### Computed elastic constant C12 and Debye temperature of crystals that contain strontium

The following table gives calculated elastic constant C12 and Debye temperature for 10 crystals that contain strontium. The calculations used SevenNet-l3i5 as implemented in SevenNet.

| crystal | C12 (GPa) | elastic Debye temperature (K) |
|---|---|---|
| SrCd (CsCl type) | 14.35 | 174.8 |
| Sr3PbO (Pm-3m) | 20.16 | 201.9 |
| Sr2Li2SeSF2 (P4mm) | 22.49 | 344.6 |
| SrS (rock salt) | 22.66 | 296.8 |
| SrAl2 (cubic Laves) | 32.43 | 297.0 |
| Sr2NiCuSb2 (P-6m2) | 58.85 | 223.9 |
| Sr2RuPbO6 (P4/mmm) | 69.64 | 394.1 |
| SrZrO3 (cubic perovskite) | 72.81 | 554.1 |
| SrHf2PbO6 (Fm-3m) | 82.80 | 437.9 |
| Sr2CaRu3O9 (P4/mmm) | 118.53 | 431.0 |

Sr2CaRu3O9 shows the highest elastic constant C12 in the table (118.53 GPa), while SrCd shows the lowest elastic constant C12 (14.35 GPa). The elastic constant C12 and the Debye temperature tend to rise together in this table. Take Sr2NiCuSb2 and Sr2Li2SeSF2. The elastic constant C12 of Sr2NiCuSb2 is higher, 58.85 GPa against 22.49 GPa, but its Debye temperature, 223.9 K, is lower than that of Sr2Li2SeSF2, 344.6 K. Likewise, Sr2CaRu3O9 and SrZrO3 do not follow the pattern. With 118.53 GPa, Sr2CaRu3O9 has the higher elastic constant C12 of the two, compared with 72.81 GPa for SrZrO3, yet the Debye temperature of Sr2CaRu3O9 (431.0 K) is lower than that of SrZrO3 (554.1 K).